## Crystals that contain chromium: calculated shear modulus, Poisson's ratio and net spin moment per atom

The following table summarizes calculated shear modulus, Poisson's ratio and net spin moment per atom for 6 crystals that contain chromium. The calculations employed PBEsol as implemented in GPAW 26.7.0.

```
crystal             shear modulus (GPa)  Poisson's ratio  net moment per atom (μB)
CrAgS2 (P-3m1)                     16.4             0.42                     0.750
LiCrPBr (P3m1)                     29.7             0.27                     0.750
CrAu3 (Cu3Au type)                 31.4             0.41                     1.135
CrPtSb2 (P-3m1)                    38.6             0.33                     0.828
NaCrS2 (P-3m1)                     38.6             0.26                     0.750
LiCrS2 (P-3m1)                     44.2             0.24                     0.750
```

Among the crystals considered, LiCrS2 has the highest shear modulus (44.2 GPa), while CrAgS2 has the lowest (16.4 GPa). Crystals with a higher Poisson's ratio tend to have a lower shear modulus. One departure from the trend concerns CrAu3 and LiCrPBr: the Poisson's ratio of CrAu3 is higher (0.41 versus 0.27), yet its shear modulus (31.4 GPa) is higher than that of LiCrPBr (29.7 GPa).